Mean nearest-neighbour distance, band gap, elastic constant C12 and elastic constant C13 of crystals of four elements

The mean nearest-neighbour distance, band gap, elastic constant C12 and elastic constant C13 in this table come from PBE calculations in the unnamed plane-wave code and cover 8 crystals of four elements. Band gaps calculated with PBE are usually smaller than measured ones. These calculations say nothing about whether every crystal listed here can actually be made, and some are known only on paper.

| crystal | structure | mean nearest-neighbour distance (Å) | band gap (eV) | C12 (GPa) | C13 (GPa) |
|---|---|---|---|---|---|
| Sc2AlGaO6 | R3 | 1.9523 | 4.54 | 159 | 95.94 |
| ZrTiPb2O6 | I4mm | 2.0329 | 2.39 | 54 | 56.95 |
| Sr2ScVO6 | I4/m | 2.0618 | 1.40 | 84 | 102.79 |
| Ba2ZrPbO6 | P4/mmm | 2.2963 | 0.30 | 68 | 67.38 |
| Al2Ga2Sb3As | R3m | 2.6126 | 0.00 | 33 | 24.90 |
| Al3GaIn2Sb6 | P3m1 | 2.7264 | 0.00 | 30 | 20.03 |
| Al2GaTlSb4 | P-4m2 | 2.7303 | 0.00 | 19 | 30.57 |
| CuAuSnBi | P3m1 | 2.7393 | 0.00 | 66 | 54.15 |

The highest elastic constant C12 in the table belongs to Sc2AlGaO6 (159 GPa), the lowest to Al2GaTlSb4 (19 GPa). On the whole, elastic constant C12 rises with elastic constant C13 in this table, with some exceptions. ZrTiPb2O6 does not fit the trend. Compared with CuAuSnBi, its elastic constant C13 is higher (56.95 GPa against 54.15 GPa), while its elastic constant C12 is lower (54 GPa against 66 GPa). Averaged over the 3 crystals that contain antimony, the elastic constant C12 is 27 GPa, against 86 GPa for the rest.